## Lattice parameter a, electronic permittivity and maximum zone-centre phonon frequency without LO shift of crystals of space group Fm-3m that contain oxygen

Below you'll find lattice parameter a, electronic permittivity and maximum zone-centre phonon frequency without LO shift of 9 crystals of space group Fm-3m that contain oxygen, as calculated with PBEsol in VASP 6.6.1.

| crystal | a (Å) | electronic relative permittivity | max. phonon at Γ, no LO shift (cm⁻¹) |
|---|---|---|---|
| Li2TaNbO6 | 7.8558 | 5.743 | 977.3 |
| Mg2NbAlO6 | 7.5586 | 4.725 | 945.7 |
| ZrTiGe2O6 | 7.9245 | 9.050 | 887.5 |
| SrCaTi2O6 | 7.7416 | 6.340 | 857.2 |
| Sr2NbInO6 | 8.1570 | 4.632 | 847.1 |
| Ba2LuTaO6 | 8.3519 | 4.795 | 822.8 |
| NbAlPb2O6 | 7.8218 | 6.861 | 805.8 |
| Ba2ZrSnO6 | 8.3010 | 4.648 | 772.1 |
| Ca6ZrO8 | 9.5019 | 3.711 | 597.2 |

Ca6ZrO8 has the largest lattice parameter a here (9.5019 Å), and Mg2NbAlO6 the smallest (7.5586 Å). In general, a higher maximum zone-centre phonon frequency without LO shift goes with a smaller lattice parameter a in this table. Against the tendency, Li2TaNbO6 and SrCaTi2O6 stand the other way round in lattice parameter a: Li2TaNbO6 has the higher maximum zone-centre phonon frequency without LO shift (977.3 cm⁻¹ vs. 857.2 cm⁻¹), but a lattice parameter a of 7.8558 Å, which is larger than 7.7416 Å. One more exception concerns ZrTiGe2O6 and NbAlPb2O6. The maximum zone-centre phonon frequency without LO shift is 887.5 cm⁻¹ for ZrTiGe2O6 and 805.8 cm⁻¹ for NbAlPb2O6, so the maximum zone-centre phonon frequency without LO shift of ZrTiGe2O6 is higher. Even so, ZrTiGe2O6 ends up with a lattice parameter a of 7.9245 Å, which is larger than the 7.8218 Å of NbAlPb2O6.